## Films with (11-20) faces and their electron affinity, ionisation energy and band gap

For 11 films with (11-20) faces we calculated the electron affinity, ionisation energy and band gap with PBE0@PBE in GPAW 26.7.0, and the table collects those values. The structures weren't relaxed again. They had been relaxed with PBEsol before.

| crystal | crystal structure | film | electron affinity (eV) | ionisation energy (eV) | band gap (eV) |
|---|---|---|---|---|---|
| AlIn2Sb3(11-20) | P3m1 | 6.8 Å | 4.11 | 5.33 | 1.2 |
| Ga3As2P(11-20) | P3m1 | 9.9 Å | 3.73 | 5.81 | 2.1 |
| Li4PCl(11-20) | R-3m | 6.3 Å | 2.21 | 4.85 | 2.6 |
| AlInP2(11-20) | R3m | 8.0 Å | 3.54 | 6.30 | 2.8 |
| GaIn2P3(11-20) | P3m1 | 4.1 Å | 3.03 | 6.22 | 3.2 |
| CaPbTe2(11-20) | R-3m | 4.5 Å | 2.28 | 5.79 | 3.5 |
| YAlN2(11-20) | P3m1 | 8.6 Å | 1.48 | 5.02 | 3.5 |
| LaYO3(11-20) | P3m1 | 7.6 Å | 0.76 | 5.75 | 5.0 |
| CsK3Tl2Br6(11-20) | – | 7 Å, Tl at the surface | 1.67 | 6.78 | 5.1 |
| RbKCl2(11-20) | R-3m | 9.0 Å | 0.85 | 7.19 | 6.3 |
| BeO(11-20) | wurtzite | 10.8 Å | 0.69 | 9.05 | 8.4 |

A crystal with a larger electron affinity here usually has a smaller band gap, though it isn't a strict rule. Against the trend, GaIn2P3(11-20) has a larger electron affinity than Li4PCl(11-20), 3.03 eV against 2.21 eV, and a band gap that is larger, 3.2 eV against 2.6 eV. Among these crystals, BeO(11-20) has the largest band gap, 8.4 eV, while AlIn2Sb3(11-20) has the smallest, 1.2 eV.